The table below lists the gap between filled and empty levels and maximum atomic spin moment I have calculated so far for 12 point defects in crystals that contain oxygen, using mBEEF in VASP 6.6.1. All structures were relaxed beforehand with HSE06, and I kept them fixed for the calculations reported here.

| crystal | crystal structure | defect | gap between filled and empty levels (eV) | max. spin moment of an atom (μB) |
|---|---|---|---|---|
| Si2N2O | Cmc2_1 | Au-doped, cell of 40 atoms | 0.9 | 0.277 |
| GeO2 | P3_121 | Fe-doped, cell of 27 atoms | 1.1 | 3.220 |
| MgVO3 | Cmcm | N-doped, cell of 40 atoms | 1.0 | 1.076 |
| Na3InP2O8 | C2/m | Sn-doped, cell of 56 atoms | 1.0 | 0.676 |
| LuVO4 | I4_1/amd | 12.5% P | 0.8 | 0.357 |
| SrLu2O4 | Cmcm | In-doped, cell of 28 atoms | 0.6 | 0.426 |
| Al2O3 | R-3c | Ru-doped, cell of 70 atoms | 1.1 | 0.841 |
| BiFeO3 | R3c | P-doped, cell of 40 atoms | 1.7 | 3.997 |
| LiNbO3 | R3c | La-doped, cell of 40 atoms | 1.1 | 0.546 |
| Ti4Bi2O11 | C2/m | P-doped, cell of 34 atoms | 0.5 | 0.324 |
| Nb2O5 | C2/c | Ge-doped, cell of 28 atoms | 1.0 | 0.715 |
| MgO | rock salt | V-doped, cell of 54 atoms | 2.3 | 2.666 |

As far as I can see, the maximum atomic spin moment tends to follow the gap between filled and empty levels: where the gap between filled and empty levels is larger, the maximum atomic spin moment is usually larger too. The trend does not hold for La-doped LiNbO3 and N-doped MgVO3. Although the gap between filled and empty levels of La-doped LiNbO3 is larger (1.1 eV compared with 1.0 eV), its maximum atomic spin moment of 0.546 μB is smaller than the 1.076 μB of N-doped MgVO3. Au-doped Si2N2O and In-doped SrLu2O4 break the tendency as well. In my results Au-doped Si2N2O has the larger gap between filled and empty levels, 0.9 eV against 0.6 eV for In-doped SrLu2O4, while its maximum atomic spin moment of 0.277 μB is smaller than the 0.426 μB I obtained for In-doped SrLu2O4. The gap between filled and empty levels ranges from 0.5 eV for P-doped Ti4Bi2O11 to 2.3 eV for V-doped MgO.